The 16 crystals of space group P3m1 in the table below are compared by their volume per atom and density, which were computed with the unnamed code at the r2SCAN level. Unlike the other columns, the mean atomic mass was not calculated but taken from the formula of each crystal.

```json
[
  {"crystal": "Sn2C", "mean atomic mass (u)": 83, "volume per atom (Å³)": 21.9, "density (g/cm³)": 6.30},
  {"crystal": "YIn3N4", "mean atomic mass (u)": 61, "volume per atom (Å³)": 16.2, "density (g/cm³)": 6.26},
  {"crystal": "In2AsN", "mean atomic mass (u)": 80, "volume per atom (Å³)": 21.5, "density (g/cm³)": 6.16},
  {"crystal": "Ga3BiAs2", "mean atomic mass (u)": 95, "volume per atom (Å³)": 25.7, "density (g/cm³)": 6.11},
  {"crystal": "In3BiSb2", "mean atomic mass (u)": 133, "volume per atom (Å³)": 36.4, "density (g/cm³)": 6.07},
  {"crystal": "Ga4SbN3", "mean atomic mass (u)": 55, "volume per atom (Å³)": 15.6, "density (g/cm³)": 5.88},
  {"crystal": "Ga3AsN2", "mean atomic mass (u)": 52, "volume per atom (Å³)": 14.7, "density (g/cm³)": 5.87},
  {"crystal": "AlGa7N8", "mean atomic mass (u)": 39, "volume per atom (Å³)": 11.3, "density (g/cm³)": 5.78},
  {"crystal": "In3SbAs2", "mean atomic mass (u)": 103, "volume per atom (Å³)": 30.7, "density (g/cm³)": 5.55},
  {"crystal": "In2BAs3", "mean atomic mass (u)": 78, "volume per atom (Å³)": 23.6, "density (g/cm³)": 5.46},
  {"crystal": "Ga2SbP", "mean atomic mass (u)": 73, "volume per atom (Å³)": 24.4, "density (g/cm³)": 4.97},
  {"crystal": "Mg3BiSb", "mean atomic mass (u)": 81, "volume per atom (Å³)": 27.0, "density (g/cm³)": 4.96},
  {"crystal": "B3AsN2", "mean atomic mass (u)": 23, "volume per atom (Å³)": 8.3, "density (g/cm³)": 4.52},
  {"crystal": "ZnS", "mean atomic mass (u)": 49, "volume per atom (Å³)": 19.8, "density (g/cm³)": 4.08},
  {"crystal": "ScAl7N8", "mean atomic mass (u)": 22, "volume per atom (Å³)": 10.9, "density (g/cm³)": 3.31},
  {"crystal": "Al2BN3", "mean atomic mass (u)": 18, "volume per atom (Å³)": 9.0, "density (g/cm³)": 3.30}
]
```

Crystals with a larger volume per atom tend to have a higher mean atomic mass as well, although this is a general tendency and not a strict rule. When Ga2SbP and Sn2C are compared, the tendency is reversed: Ga2SbP has the larger volume per atom, 24.4 Å³ against 21.9 Å³, yet its mean atomic mass is lower, 73 u against 83 u.